Here we look at 8 crystals that contain titanium. Their degree of spin polarisation near the Fermi level, density of states near the Fermi level and maximum atomic spin moment were calculated with PW91 in SIESTA 5.4.2 and are given in the table. The crystal structures had been relaxed with PBE before these calculations. We list the mean atomic mass for reference. It is worked out from the formula, not from the calculations. A calculation of this type does not establish that a crystal can be made, and some of the crystals considered here exist only on paper.

```json
[
  {"crystal": "TiVO4 (Cmmm)", "degree of spin polarisation (%)": 100, "mean atomic mass (u)": 27.1, "DOS within 0.2 eV of the Fermi level (states/eV per atom)": 0.49, "max. spin moment of an atom (μB)": 1.0},
  {"crystal": "ScTiO3 (R-3c)", "degree of spin polarisation (%)": 92, "mean atomic mass (u)": 28.2, "DOS within 0.2 eV of the Fermi level (states/eV per atom)": 0.42, "max. spin moment of an atom (μB)": 0.8},
  {"crystal": "TiTaO4 (I-4m2)", "degree of spin polarisation (%)": 90, "mean atomic mass (u)": 48.8, "DOS within 0.2 eV of the Fermi level (states/eV per atom)": 0.68, "max. spin moment of an atom (μB)": 0.7},
  {"crystal": "BaHfTi2O6 (R32)", "degree of spin polarisation (%)": 65, "mean atomic mass (u)": 50.8, "DOS within 0.2 eV of the Fermi level (states/eV per atom)": 0.35, "max. spin moment of an atom (μB)": 0.7},
  {"crystal": "TiMnCo2 (Heusler)", "degree of spin polarisation (%)": 65, "mean atomic mass (u)": 55.2, "DOS within 0.2 eV of the Fermi level (states/eV per atom)": 0.47, "max. spin moment of an atom (μB)": 3.2},
  {"crystal": "HfTi2PbO6 (R32)", "degree of spin polarisation (%)": 58, "mean atomic mass (u)": 57.7, "DOS within 0.2 eV of the Fermi level (states/eV per atom)": 0.43, "max. spin moment of an atom (μB)": 0.7},
  {"crystal": "TiTaPb2O6 (P4/mmm)", "degree of spin polarisation (%)": 15, "mean atomic mass (u)": 73.9, "DOS within 0.2 eV of the Fermi level (states/eV per atom)": 0.31, "max. spin moment of an atom (μB)": 0.2},
  {"crystal": "TiMoN2 (P3m1)", "degree of spin polarisation (%)": 7, "mean atomic mass (u)": 43.0, "DOS within 0.2 eV of the Fermi level (states/eV per atom)": 0.54, "max. spin moment of an atom (μB)": 0.2}
]
```

On the whole, the maximum atomic spin moment goes up with the degree of spin polarisation near the Fermi level: where the degree of spin polarisation near the Fermi level is higher, the maximum atomic spin moment tends to be larger too. Not every pair fits. ScTiO3 has a degree of spin polarisation near the Fermi level of 92 % and TiMnCo2 one of 65 %, so the degree of spin polarisation near the Fermi level of ScTiO3 is higher, but the maximum atomic spin moment of ScTiO3 is smaller: 0.8 μB, compared with 3.2 μB for TiMnCo2.